**Log entry, films that contain cobalt: work function and density of states near the Fermi level**

Below are calculated work function and density of states near the Fermi level for 12 films that contain cobalt. The method throughout is r2SCAN+rVV10, and the code is VASP 6.6.1. The crystal structures were relaxed beforehand with PBE, not with the method used for these values.

| crystal | crystal structure | film | work function (eV) | DOS within 0.2 eV of the Fermi level (states/eV per atom) |
|---|---|---|---|---|
| GaCo(110) | CsCl type | 8.2 Å | 5.0 | 0.7 |
| TiCoNiSi6(100) | I4mm | 7.3 Å | 4.8 | 0.4 |
| LiCoAs(100) | P4/nmm | 7.5 Å | 4.2 | 0.6 |
| CoPd(10-10) | R-3m | 5.4 Å | 4.6 | 0.8 |
| CoNiSiGe(100) | P2_1 | 9.1 Å | 4.7 | 0.5 |
| Fe3Co2Ni(010) | Cmmm | 5.8 Å | 4.9 | 0.8 |
| CoWP(001) | Pnma | 13.5 Å | 4.4 | 0.6 |
| CoPtGe2(100) | Pmn2_1 | 3.6 Å | 4.9 | 0.9 |
| Co3Ir(0001) | P6_3/mmc | 8.2 Å | 5.2 | 0.6 |
| Fe3Co(110) | Fm-3m | 8.0 Å | 5.0 | 0.6 |
| Fe4Co(001) | I4/mmm | 21.4 Å | 3.8 | 0.6 |
| CoPtO2(11-20) | R-3m | 5.7 Å | 5.1 | 0.4 |

As far as this table goes, the work function and the density of states near the Fermi level are not related in any obvious way. Of all the entries, Co3Ir(0001) has the largest work function, at 5.2 eV, and Fe4Co(001) has the smallest, at 3.8 eV.